Listed here are 14 crystals of two elements, each with its Poisson's ratio, volume per atom and Debye temperature as calculated in VASP at the r2SCAN level.

| crystal | structure | Poisson's ratio | volume per atom (Å³) | elastic Debye temperature (K) |
|---|---|---|---|---|
| CsCl | CsCl type | 0.25 | 35.5 | 169.4 |
| CaCl2 | Pbcn | 0.34 | 27.8 | 254.2 |
| AuSn | NiAs type | 0.38 | 22.9 | 166.2 |
| TiO2 | P6_222 | 0.43 | 19.8 | 285.5 |
| La2O3 | P-4m2 | 0.33 | 18.6 | 319.6 |
| Ta3Sb | Pm-3n | 0.30 | 18.4 | 313.1 |
| V2Sn | I4/mmm | 0.29 | 15.7 | 418.3 |
| IrGe | Pnma | 0.33 | 15.7 | 299.1 |
| InN | wurtzite | 0.32 | 15.6 | 384.4 |
| AgPd3 | Cmmm | 0.36 | 15.5 | 284.5 |
| BeSe | rock salt | 0.20 | 14.9 | 501.7 |
| NiSi | P4/mmm | 0.43 | 10.9 | 315.9 |
| Co3Ni | Cu3Au type | 0.31 | 10.7 | 476.6 |
| Mn3Fe | Cu3Au type | 0.29 | 10.3 | 628.9 |

- The largest volume per atom in the table belongs to CsCl (35.5 Å³), and the smallest to Mn3Fe (10.3 Å³).
- Sorting the table by volume per atom shows the Debye temperature mostly falling, so crystals with a larger volume per atom usually have a lower Debye temperature.
- One exception to this is La2O3, which has a larger volume per atom than AgPd3 (18.6 Å³ against 15.5 Å³), yet its Debye temperature of 319.6 K is higher than the 284.5 K of AgPd3.